What follows is a table of volume per atom, elastic constant C11 and elastic constant C13 for 17 crystals of space group R32, all of it calculated with PBEsol in the unnamed code.

| crystal | volume per atom (Å³) | C11 (GPa) | C13 (GPa) |
|---|---|---|---|
| Al3S2 | 24.03 | 55.38 | 13.94 |
| GaInSe3 | 23.33 | 106.06 | 43.73 |
| Pd3Se2 | 18.33 | 167.04 | 66.68 |
| Ti3Ta3Al2 | 16.57 | 219.88 | 123.22 |
| YTlO3 | 14.46 | 220.52 | 100.13 |
| Ti3Al2Mo3 | 15.36 | 247.41 | 127.32 |
| YInO3 | 13.59 | 261.08 | 110.63 |
| Ti3Al2W3 | 15.47 | 271.58 | 139.52 |
| MgSnO3 | 11.31 | 273.42 | 94.48 |
| ZnSnO3 | 11.39 | 273.44 | 110.66 |
| YScO3 | 12.85 | 294.59 | 106.76 |
| Nb3P2C | 14.24 | 294.95 | 160.70 |
| AlGaO3 | 9.13 | 421.33 | 126.60 |
| Al2W3Mo3 | 15.03 | 431.94 | 174.75 |
| W3P2C | 12.97 | 432.73 | 216.04 |
| TaMo2N3 | 10.15 | 639.00 | 227.10 |
| TaV2N3 | 9.19 | 640.69 | 148.96 |

Crystals with a larger volume per atom mostly turn out to have a lower elastic constant C11. The tendency does not hold for Al2W3Mo3 compared with MgSnO3. Although the volume per atom of Al2W3Mo3 is larger (15.03 Å³ against 11.31 Å³), its elastic constant C11, 431.94 GPa, is higher than the 273.42 GPa of MgSnO3. Of all the crystals in the table, Al3S2 has the largest volume per atom, 24.03 Å³. The smallest volume per atom, 9.13 Å³, belongs to AlGaO3. Averaging the volume per atom gives 12.12 Å³ for the 6 crystals that contain oxygen and 15.88 Å³ for all the others.